Calculated surface energy and mean nearest-neighbour distance for a set of films with (110) faces

This screening covered 9 films with (110) faces. Their surface energy and mean nearest-neighbour distance were computed with PET-OMAD-S in UPET and are collected in the table.

```
crystal       crystal structure    film  surface energy (J/m²)  mean nearest-neighbour distance (Å)
GaN(110)            zinc blende   6.4 Å                    1.9                               1.8871
TaTe4(110)               P4/mcc  13.8 Å                    0.2                               2.8528
InN(110)            zinc blende   5.3 Å                    1.5                               2.0898
WMoSi4(110)              P4/mmm   9.1 Å                    2.2                               2.5323
In2Pt(110)         antifluorite  11.3 Å                    1.0                               2.7291
In2SbAs(110)              I-42d  13.4 Å                    0.5                               2.6779
PbS(110)              rock salt  14.6 Å                    0.5                               2.8463
Pb3SeS2(110)             I4/mmm  11.9 Å                    0.2                               2.7725
CdAg(110)             CsCl type   7.0 Å                    0.8                               2.8575
```

There is a general trend for the mean nearest-neighbour distance to fall as the surface energy rises, although it does not hold for every crystal. The trend has exceptions. CdAg(110) has a higher surface energy than Pb3SeS2(110) (0.8 J/m² against 0.2 J/m²), yet its mean nearest-neighbour distance, 2.8575 Å, is larger than that of Pb3SeS2(110), 2.7725 Å.